Computed values of bulk modulus and formation energy for crystals that contain germanium

Listed below are the calculated bulk modulus and formation energy of 7 crystals that contain germanium. All values come from r2SCAN+D3(BJ) calculations carried out in VASP.

```
crystal,structure,bulk modulus (GPa),formation energy (eV/atom)
GeBiTe3,P-31m,23,-0.1878
SiGe3S8,I-42m,35,-0.5251
AlGePS,P3m1,38,-0.5581
Si3GeS8,I-42m,36,-0.6880
La2GeI2,R-3m,24,-1.6563
La2GeBr2,R-3m,25,-1.8710
La2GeCl2,R-3m,27,-2.0011
```

Knowing the formation energy of a crystal in this table gives no clear indication of its bulk modulus. Among the crystals listed, 3 contain lanthanum. Their mean formation energy is -1.8428 eV/atom, compared with -0.4898 eV/atom for the rest.